For 10 crystals that contain nitrogen, the minimum direct gaps were computed with G0W0@PBEsol using VASP 6.6.1, and the results are collected in the following table. All structures were relaxed beforehand with PBE, and these geometries were kept for the present calculations. The mean atomic mass listed for each crystal is fixed by its formula rather than computed.

```
crystal           minimum direct gap (eV)  mean atomic mass (u)
AlB3N4 (P-43m)                       5.12                 14.43
ScBN2 (P3m1)                         3.66                 20.95
Al3InN4 (P-6m2)                      3.22                 31.47
YSc2AlN4 (Cm)                        2.37                 32.73
Y2Sc3AlN6 (C2/m)                     1.84                 35.31
YAlN2 (R3m)                          3.32                 35.98
YSc2InN4 (P4mm)                      1.26                 43.71
YScInN3 (I4mm)                       1.52                 48.45
ScGaIn2N4 (P3m1)                     1.40                 50.04
YIn2N3 (Immm)                        0.91                 60.09
```

Of the crystals listed, AlB3N4 has the largest minimum direct gap, 5.12 eV, and YIn2N3 has the smallest minimum direct gap, 0.91 eV. In general, the mean atomic mass is lower where the minimum direct gap is larger. This does not hold for YAlN2 compared with YSc2AlN4. With a larger minimum direct gap, 3.32 eV versus 2.37 eV, YAlN2 nonetheless has a higher mean atomic mass, 35.98 u versus 32.73 u. Separating the 5 crystals that contain indium from the others gives mean minimum direct gaps of 1.66 eV and 3.26 eV, respectively.